The following table gives the calculated static permittivity, minimum optical phonon frequency and volume per atom of 16 crystals of three elements. The calculations were carried out with PBE in VASP 6.6.1.

| crystal | static relative permittivity | min. optical phonon at Γ (cm⁻¹) | volume per atom (Å³) |
|---|---|---|---|
| RbTaO3 (Amm2) | 160.1 | 59.64 | 13.7 |
| ZrTiO4 (Pc) | 29.0 | 135.54 | 11.2 |
| Sc3InN4 (Pmm2) | 26.7 | 81.45 | 14.0 |
| MgZn2O3 (P-3m1) | 21.7 | 108.69 | 10.0 |
| ZrSnO4 (Cmmm) | 21.0 | 128.48 | 12.9 |
| Mg3ZnO4 (P2_1/m) | 13.9 | 117.13 | 9.7 |
| ScAlAs2 (P3m1) | 13.3 | 51.28 | 26.2 |
| MgGeP2 (I-42d) | 12.0 | 105.96 | 22.5 |
| Al3InP4 (P-43m) | 11.2 | 97.39 | 22.1 |
| AlGa5N6 (P3m1) | 10.4 | 80.90 | 11.6 |
| LiAlO2 (R3m) | 10.4 | 150.71 | 9.0 |
| Al3InN4 (P3m1) | 10.0 | 93.87 | 11.9 |
| Li2HfF6 (P-31m) | 9.5 | 162.06 | 11.4 |
| Na3ICl2 (P-3m1) | 7.4 | 57.52 | 26.7 |
| Cs2GeCl6 (Fm-3m) | 6.2 | 43.49 | 32.9 |
| CsBiF6 (R-3) | 5.9 | 47.94 | 20.8 |

A tendency is seen for the minimum optical phonon frequency to decrease as the volume per atom increases: crystals with a larger volume per atom mostly show a lower minimum optical phonon frequency. The tendency does not hold for MgGeP2 and RbTaO3. Here MgGeP2 has the larger volume per atom (22.5 Å³, against 13.7 Å³ for RbTaO3), but its minimum optical phonon frequency, 105.96 cm⁻¹, is higher than the 59.64 cm⁻¹ found for RbTaO3. The highest minimum optical phonon frequency in the table is found for Li2HfF6 (162.06 cm⁻¹), and the lowest minimum optical phonon frequency for Cs2GeCl6 (43.49 cm⁻¹).